Calculations with PBE, carried out in Quantum ESPRESSO 7.5, provide the density of states near the Fermi level, surface energy and work function of the 12 films with (100) faces listed in the table below.

```
crystal	crystal structure	film	DOS within 0.2 eV of the Fermi level (states/eV per atom)	surface energy (J/m²)	work function (eV)
W2Mo(100)	C2/m	19.1 Å	0.7	3.64	4.019
VW(100)	Cmmm	6.2 Å	1.9	3.57	4.005
WMoC2(100)	Imm2	8.8 Å	0.4	3.55	4.469
NbW2(100)	Fmmm	6.4 Å	1.2	3.55	4.104
TiMo(100)	Cmmm	11.1 Å	1.4	2.46	3.659
WMoSi4(100)	C2/m	4.1 Å	0.8	2.21	4.708
Co2NiSi6(100)	I4/mmm	5.7 Å	0.5	1.62	4.862
TiSiGe(100)	Fdd2	3.7 Å	0.7	1.56	3.971
HfSiTe(100)	P4/nmm	9.1 Å	0.6	1.42	4.208
LaIrSi3(100)	I4mm	6.4 Å	0.4	1.22	3.990
ZnCu2PbS4(100)	I-4	13.9 Å	0.7	0.63	5.405
In2Au(100)	P4/nmm	7.1 Å	0.4	0.36	3.841
```

The largest work function in the table belongs to ZnCu2PbS4(100), at 5.405 eV, while the smallest is that of TiMo(100), at 3.659 eV. There is no evident relation in this table between the work function of a crystal and its density of states near the Fermi level.